# Mean nearest-neighbour distance and minimum direct gap across a set of crystals of three elements

Calculations with MS0 in VASP provide the mean nearest-neighbour distance and minimum direct gap of the 15 crystals of three elements gathered in the table below.

```json
[
  {"crystal": "WMoO6", "structure": "P4/n", "mean nearest-neighbour distance (Å)": 1.812, "minimum direct gap (eV)": 0.94},
  {"crystal": "AgPN2", "structure": "I-42d", "mean nearest-neighbour distance (Å)": 1.828, "minimum direct gap (eV)": 2.88},
  {"crystal": "ZrTiO4", "structure": "I-4m2", "mean nearest-neighbour distance (Å)": 1.989, "minimum direct gap (eV)": 3.09},
  {"crystal": "TiSnO4", "structure": "I-4m2", "mean nearest-neighbour distance (Å)": 1.992, "minimum direct gap (eV)": 3.27},
  {"crystal": "LiNbO2", "structure": "P6_3/mmc", "mean nearest-neighbour distance (Å)": 2.111, "minimum direct gap (eV)": 1.89},
  {"crystal": "Mg3Cd2O5", "structure": "R-3m", "mean nearest-neighbour distance (Å)": 2.172, "minimum direct gap (eV)": 2.22},
  {"crystal": "AlAgS2", "structure": "P6_3/mmc", "mean nearest-neighbour distance (Å)": 2.366, "minimum direct gap (eV)": 2.59},
  {"crystal": "AlGaSe5", "structure": "I-4", "mean nearest-neighbour distance (Å)": 2.454, "minimum direct gap (eV)": 2.15},
  {"crystal": "AlAgSe2", "structure": "I-42d", "mean nearest-neighbour distance (Å)": 2.465, "minimum direct gap (eV)": 1.74},
  {"crystal": "In3AsP2", "structure": "Imm2", "mean nearest-neighbour distance (Å)": 2.576, "minimum direct gap (eV)": 0.62},
  {"crystal": "ZrIrAs", "structure": "half-Heusler", "mean nearest-neighbour distance (Å)": 2.638, "minimum direct gap (eV)": 0.41},
  {"crystal": "GaAgTe2", "structure": "I-42d", "mean nearest-neighbour distance (Å)": 2.670, "minimum direct gap (eV)": 0.43},
  {"crystal": "Ca2AuSb", "structure": "Heusler", "mean nearest-neighbour distance (Å)": 3.248, "minimum direct gap (eV)": 0.27},
  {"crystal": "Sr2AuSb", "structure": "Heusler", "mean nearest-neighbour distance (Å)": 3.416, "minimum direct gap (eV)": 0.87},
  {"crystal": "Ba2AuSb", "structure": "Heusler", "mean nearest-neighbour distance (Å)": 3.573, "minimum direct gap (eV)": 1.11}
]
```

The minimum direct gaps range from 0.27 eV for Ca2AuSb up to 3.27 eV for TiSnO4. The mean nearest-neighbour distance and the minimum direct gap tend to run in opposite directions: where the mean nearest-neighbour distance is larger, the minimum direct gap is mostly smaller. A departure from this tendency is seen for AlAgS2 and WMoO6. Of the two, AlAgS2 has the larger mean nearest-neighbour distance, 2.366 Å compared with 1.812 Å, whereas its minimum direct gap, 2.59 eV, is larger than the 0.94 eV of WMoO6. The tendency is broken as well by Ba2AuSb and ZrIrAs. Of the two, Ba2AuSb has the larger mean nearest-neighbour distance (3.573 Å against 2.638 Å), whereas its minimum direct gap is larger: 1.11 eV for Ba2AuSb and 0.41 eV for ZrIrAs. A similar mean nearest-neighbour distance does not imply a similar minimum direct gap, as WMoO6 and AgPN2 show: their mean nearest-neighbour distances of 1.812 Å and 1.828 Å nearly coincide, while their minimum direct gaps are 0.94 eV and 2.88 eV. In the series Ca2AuSb 0.27 eV, Sr2AuSb 0.87 eV, Ba2AuSb 1.11 eV, where only one element changes as one moves down a group of the periodic table, the minimum direct gap rises at each step. Among the 3 crystals that contain antimony, the minimum direct gap is 0.75 eV on average, while the remaining crystals give a mean of 1.85 eV.